# Values of density and volume per atom for a set of crystals that contain lanthanum

Here are 15 crystals that contain lanthanum with their density and volume per atom, calculated with LDA using VASP. Only the mean atomic mass is not a result of the calculations, since it follows from the formula.

| crystal | density (g/cm³) | volume per atom (Å³) | mean atomic mass (u) |
|---|---|---|---|
| LaBeO3 (cubic perovskite) | 6.86 | 9.49 | 39.2 |
| LaF3 (P6_3/mmc) | 6.29 | 12.92 | 49.0 |
| LaNiC2 (Amm2) | 6.98 | 13.18 | 55.4 |
| LaC2 (I4/mmm) | 5.59 | 16.12 | 54.3 |
| LaRu2P2 (I4/mmm) | 7.98 | 16.78 | 80.6 |
| La2Bi2S4OF (P-4m2) | 6.85 | 20.83 | 85.9 |
| LaAgS2 (R-3m) | 6.09 | 21.19 | 77.7 |
| La2O3 (P-62m) | 4.96 | 21.84 | 65.2 |
| LaInPt (P-62m) | 10.98 | 22.63 | 149.6 |
| LaCuSb2 (P4/nmm) | 7.89 | 23.47 | 111.5 |
| LaMg3 (P4/mmm) | 3.39 | 25.94 | 53.0 |
| La3PbC (Pm-3m) | 7.87 | 26.85 | 127.2 |
| LaTe (CsCl type) | 7.80 | 28.36 | 133.3 |
| La3Te4 (I-43d) | 7.29 | 30.15 | 132.4 |
| La5Mg (P-62m) | 6.50 | 30.60 | 119.8 |

There is a tendency for a higher density to come with a higher mean atomic mass. LaBeO3 and La2O3 go the other way. The density is 6.86 g/cm³ for LaBeO3 and 4.96 g/cm³ for La2O3, so higher for LaBeO3, but the mean atomic mass of LaBeO3 is lower, 39.2 u against 65.2 u. Volume per atom explains it: 21.84 Å³ for La2O3 against 9.49 Å³ for LaBeO3. Dividing the heavier mean mass of La2O3 by that larger volume still leaves it with the lower density. LaInPt has the highest density in the table, at 10.98 g/cm³, and LaMg3 the lowest, at 3.39 g/cm³.